The table below lists longitudinal speed of sound, elastic constant C12 and mean nearest-neighbour distance for 13 crystals of space group I4mm that contain oxygen, all calculated with MACE-MPA-0 in MACE.

| crystal | longitudinal speed of sound (km/s) | C12 (GPa) | mean nearest-neighbour distance (Å) |
|---|---|---|---|
| Rb6PbO5 | 3.313 | 27 | 2.54 |
| LaBiTeO2 | 3.675 | 54 | 2.58 |
| ScBiTeO2 | 3.934 | 66 | 2.41 |
| YBiTeO2 | 3.970 | 53 | 2.52 |
| BaCa3Sb2O | 4.124 | 31 | 2.81 |
| HfNbPb2O6 | 4.174 | 106 | 2.12 |
| SmCuBiO4 | 4.430 | 132 | 2.18 |
| BaSrIrO4 | 4.824 | 83 | 2.19 |
| NaLi2CuO2 | 5.686 | 22 | 1.95 |
| Li6PbO5 | 5.698 | 67 | 1.99 |
| HfTi2N2O | 6.829 | 185 | 2.13 |
| Zr3HfSi4O4 | 6.971 | 133 | 2.26 |
| ZrTi2N2O | 7.859 | 195 | 2.12 |

If you compare crystals two at a time, the one with the higher longitudinal speed of sound mostly also has the higher elastic constant C12. The tendency does not hold for NaLi2CuO2 and ScBiTeO2. The longitudinal speed of sound is 5.686 km/s for NaLi2CuO2 and 3.934 km/s for ScBiTeO2, while the elastic constant C12 is 22 GPa and 66 GPa respectively, so the elastic constant C12 of NaLi2CuO2 is lower. BaCa3Sb2O and HfNbPb2O6 have nearly the same longitudinal speed of sound (4.124 km/s and 4.174 km/s), but clearly different elastic constants C12: 31 GPa against 106 GPa.